Table of product of resistivity and mean free path, density of states at the Fermi level and Drude plasma energy for crystals that contain manganese

Entries: 7 crystals that contain manganese. For each, product of resistivity and mean free path, density of states at the Fermi level and Drude plasma energy as calculated with PBEsol (VASP).

| crystal | structure | resistivity × mean free path (×10⁻¹⁶ Ω m²) | DOS at the Fermi level (states/eV per atom) | Drude plasma energy (eV) |
|---|---|---|---|---|
| MnZn | CsCl type | 14.5 | 0.563 | 4.04 |
| MnAl | CsCl type | 7.8 | 1.075 | 4.82 |
| VMn | CsCl type | 12.7 | 0.286 | 4.92 |
| MnNi3 | Cu3Au type | 7.2 | 1.074 | 5.25 |
| MnNi | CsCl type | 7.7 | 0.795 | 5.59 |
| MnPd | CsCl type | 8.0 | 0.592 | 6.64 |
| MnAu | CsCl type | 7.7 | 0.618 | 7.13 |

In most rows a larger product of resistivity and mean free path goes with a lower density of states at the Fermi level. MnAl and MnNi go against the trend. Product of resistivity and mean free path: 7.8 ×10⁻¹⁶ Ω m² and 7.7 ×10⁻¹⁶ Ω m². Density of states at the Fermi level: 1.075 states/eV per atom and 0.795 states/eV per atom, so the density of states at the Fermi level of MnAl is higher. Of all entries, MnAl has the highest density of states at the Fermi level and VMn the lowest (1.075 states/eV per atom and 0.286 states/eV per atom). MnAl and MnAu match closely in product of resistivity and mean free path (7.8 ×10⁻¹⁶ Ω m² vs 7.7 ×10⁻¹⁶ Ω m²) while differing in density of states at the Fermi level (1.075 states/eV per atom vs 0.618 states/eV per atom).